For 8 single layers, the mean nearest-neighbour distance and band gap were calculated with r2SCAN in VASP. The values are given below.

```
crystal        mean nearest-neighbour distance (Å)  band gap (eV)
Sb2As2I6Br5Cl                               2.5697            3.1
HfSnO3                                      2.0908            4.0
TiSn2S6                                     2.4931            0.8
Hf4TeS7                                     2.5616            1.1
TaVMoO8                                     1.7596            1.8
GeSe                                        2.5377            2.6
TaWTe3S                                     2.5930            0.0
NbMoSeS3                                    2.4432            0.0
```

The largest mean nearest-neighbour distance in the table is found for TaWTe3S (2.5930 Å), the smallest for TaVMoO8 (1.7596 Å). The band gap is of no clear help in judging the mean nearest-neighbour distance for these crystals.